## Minimum direct gaps of crystals that contain phosphorus

Using the unnamed code with HSE06+D3(BJ), the minimum direct gaps were calculated for 10 crystals that contain phosphorus, and the results are collected in the table below. A separate method, PBE, was used to relax the crystal structures before these calculations were made. It should be said that the mean atomic mass is taken from the formula and not from the calculations.

```
crystal	structure	minimum direct gap (eV)	mean atomic mass (u)
Li2TaPO6	R3	5.5	32.2
Lu2TaPO8	Cm	5.0	57.5
TaBi2PO8	Cm	4.4	63.2
Al3As2P	P3m1	2.9	43.6
TaSbP4O10	Pc	2.7	36.7
Al2Ga3P5	R3m	2.6	41.8
Al7Sb3As3P	P1	2.3	57.8
Ga5As4P	R3m	1.3	67.9
Ga7Sb3As3P	P1	0.9	79.2
In7Sb3As3P	P1	0.2	101.8
```

Looking at the minimum direct gap, the two ends of the range are Li2TaPO6 with 5.5 eV and In7Sb3As3P with 0.2 eV. In most cases, a crystal with a larger minimum direct gap has a lower mean atomic mass.

Lu2TaPO8 departs from this tendency: its minimum direct gap is larger than that of TaSbP4O10 (5.0 eV against 2.7 eV), yet its mean atomic mass is higher (57.5 u against 36.7 u). For the crystals that contain oxygen, 4 in total, the mean minimum direct gap is 4.4 eV. For the rest it is 1.7 eV.